The density of states near the Fermi level, surface energy, net spin moment per atom and mean nearest-neighbour distance of films with (10-10) faces

Below you will find 12 films with (10-10) faces, each with its density of states near the Fermi level, surface energy, net spin moment per atom and mean nearest-neighbour distance. These numbers were calculated, not measured: the method is PBE, and the program is VASP 6.6.1.

\begin{tabular}{lrrrrrr}
\hline
crystal & crystal structure & film & DOS within 0.2 eV of the Fermi level (states/eV per atom) & surface energy (J/m²) & net moment per atom (μB) & mean nearest-neighbour distance (Å) \\
\hline
Co2Rh(10-10) & CdI2 type & 9.0 Å & 1.314 & 2.2 & 1.38 & 2.445 \\
CoAg(10-10) & R-3m & 4.7 Å & 1.405 & 1.1 & 0.89 & 2.456 \\
Ni(10-10) & hcp & 17.2 Å & 2.017 & 1.9 & 0.65 & 2.459 \\
NiPd(10-10) & R-3m & 3.9 Å & 1.734 & 1.7 & 0.57 & 2.491 \\
CoPd(10-10) & R-3m & 3.9 Å & 1.314 & 1.7 & 1.15 & 2.496 \\
NiPt(10-10) & R-3m & 3.9 Å & 1.786 & 1.9 & 0.58 & 2.504 \\
Al2Co(10-10) & P-3m1 & 7.1 Å & 0.763 & 1.2 & 0.47 & 2.531 \\
FePd(10-10) & R-3m & 5.5 Å & 0.952 & 1.6 & 1.66 & 2.533 \\
FeTe(10-10) & NiAs type & 7.1 Å & 1.295 & 0.6 & 1.08 & 2.543 \\
CrSe(10-10) & NiAs type & 13.1 Å & 0.461 & 0.5 & 1.98 & 2.636 \\
MnTe(10-10) & NiAs type & 11.0 Å & 0.625 & 0.4 & 2.07 & 2.808 \\
CrTe(10-10) & NiAs type & 14.3 Å & 0.496 & 0.4 & 1.97 & 2.837 \\
\hline
\end{tabular}

The net spin moment per atom runs from 0.47 μB for Al2Co(10-10) up to 2.07 μB for MnTe(10-10). As a general tendency, the net spin moment per atom is smaller where the density of states near the Fermi level is higher. CoAg(10-10) and Al2Co(10-10) go against this. With 1.405 states/eV per atom, CoAg(10-10) has the higher density of states near the Fermi level (for Al2Co(10-10) it is 0.763 states/eV per atom), but the net spin moment per atom of CoAg(10-10), 0.89 μB, is larger than that of Al2Co(10-10), 0.47 μB.